## Band gaps for crystals of space group Fm-3m

This table gives the band gaps of 8 crystals of space group Fm-3m. The values come from B3LYP calculations run in VASP 6.6.1. Before these calculations, all structures were relaxed with PBEsol. The mean atomic mass is not a result of the calculations. It follows from the formula.

| crystal | mean atomic mass (u) | band gap (eV) |
|---|---|---|
| Cs2AgBiBr6 | 106.21 | 2.46 |
| Cs2NaBiBr6 | 97.72 | 4.31 |
| K3Bi | 81.57 | 1.18 |
| Cs2ScTlCl6 | 72.79 | 4.87 |
| BiF3 | 66.49 | 6.22 |
| Rb2ScTlCl6 | 63.30 | 4.76 |
| Cs2NaSbCl6 | 62.33 | 4.36 |
| Sr2ZrSnO6 | 48.12 | 6.33 |

The mean atomic mass and the band gap tend to move in opposite directions. Where the mean atomic mass is higher, the band gap is mostly smaller. Against the trend, the band gap of Cs2ScTlCl6 is larger than that of Cs2NaSbCl6, at 4.87 eV against 4.36 eV. This holds although the mean atomic mass of Cs2ScTlCl6 is higher, at 72.79 u against 62.33 u. The band gap ranges from 1.18 eV for K3Bi to 6.33 eV for Sr2ZrSnO6.